We calculated the lattice parameter a, lattice parameter b and density of 6 crystals of space group P-1 that contain tellurium with PBEsol, using GPAW. The table shows the results.

```json
[
  {"crystal": "Na4TeO5", "a (Å)": 5.703, "b (Å)": 5.735, "density (g/cm³)": 4.042},
  {"crystal": "Ge2Sb2Te5", "a (Å)": 5.993, "b (Å)": 7.276, "density (g/cm³)": 6.400},
  {"crystal": "Ag4TeO5", "a (Å)": 6.033, "b (Å)": 6.251, "density (g/cm³)": 7.672},
  {"crystal": "WSnTe2Se2", "a (Å)": 6.983, "b (Å)": 7.725, "density (g/cm³)": 7.077},
  {"crystal": "Pb8Te6SeS", "a (Å)": 7.739, "b (Å)": 8.924, "density (g/cm³)": 8.348},
  {"crystal": "Cs2SiTe4", "a (Å)": 8.033, "b (Å)": 9.053, "density (g/cm³)": 4.526}
]
```

The lattice parameter a of Cs2SiTe4, 8.033 Å, is the largest value in the table, and that of Na4TeO5, 5.703 Å, is the smallest. As a tendency, the lattice parameter a increases with the lattice parameter b, so crystals with a larger lattice parameter b mostly show a larger lattice parameter a. An exception is Ge2Sb2Te5, whose lattice parameter b of 7.276 Å is larger than that of Ag4TeO5 (6.251 Å), while its lattice parameter a, 5.993 Å, is smaller than that of Ag4TeO5, 6.033 Å.